# Substitution energy and distance to the site's neighbours of selenium-doped crystals that contain phosphorus

The substitution energy and distance to the site's neighbours reported here for 13 selenium-doped crystals that contain phosphorus are calculated values. I obtained them with PBEsol, as implemented in GPAW, and list them in the table.

\begin{tabular}{lrrrr}
\hline
crystal & crystal structure & defect & substitution energy (eV) & mean distance to neighbours (Å) \\
\hline
In3AsP2 & P-3m1 & Se-doped, cell of 24 atoms & -1.032 & 2.83 \\
CdGeAsP & R3m & Se-doped, cell of 28 atoms & -0.920 & 2.57 \\
Cd2PCl & R3m & Se-doped, +2.4\% biaxial strain in the (0001) plane, cell of 28 atoms & 0.192 & 2.66 \\
Al2InAsP2 & P3m1 & Se-doped, cell of 24 atoms & 0.397 & 2.63 \\
LiFeP & P4/nmm & Se-doped, cell of 24 atoms & 0.437 & 2.30 \\
NbP & I4\_1md & Se-doped, cell of 36 atoms & 0.479 & 2.57 \\
Al2AsP & R3m & Se-doped, cell of 28 atoms & 0.532 & 2.55 \\
BaIr2P2 & I4/mmm & Se-doped, cell of 25 atoms & 0.928 & 2.75 \\
Ge2PBr & – & Se-doped, sheet, cell of 32 atoms & 1.125 & 2.45 \\
Ge4P2BrCl & – & Se-doped, sheet, cell of 32 atoms & 1.344 & 2.46 \\
MoP & WC type & Se-doped, cell of 36 atoms & 1.439 & 2.49 \\
B6AsP5 & Cm & Se-doped, cell of 24 atoms & 2.193 & 2.09 \\
PH4F & P6\_3mc & Se-doped, cell of 36 atoms & 4.905 & 1.52 \\
\hline
\end{tabular}

- In this set, the distance to the site's neighbours is largest for Se-doped In3AsP2 and smallest for Se-doped PH4F, at 2.83 Å and 1.52 Å respectively.
- The substitution energy and the distance to the site's neighbours broadly run against each other in this table. A higher substitution energy usually comes with a smaller distance to the site's neighbours.
- The trend breaks down for Se-doped BaIr2P2 relative to Se-doped CdGeAsP. Its substitution energy is higher, at 0.928 eV against −0.920 eV, but its distance to the site's neighbours is larger, at 2.75 Å against 2.57 Å.
- The comparison of Se-doped MoP with Se-doped LiFeP runs against the tendency too: the substitution energy is higher for Se-doped MoP (1.439 eV) than for Se-doped LiFeP (0.437 eV), but the distance to the site's neighbours of Se-doped MoP (2.49 Å) is larger than the 2.30 Å I calculate for Se-doped LiFeP.

The reported defect energies apply to neutral defects and use the pure elements as the source and sink of atoms.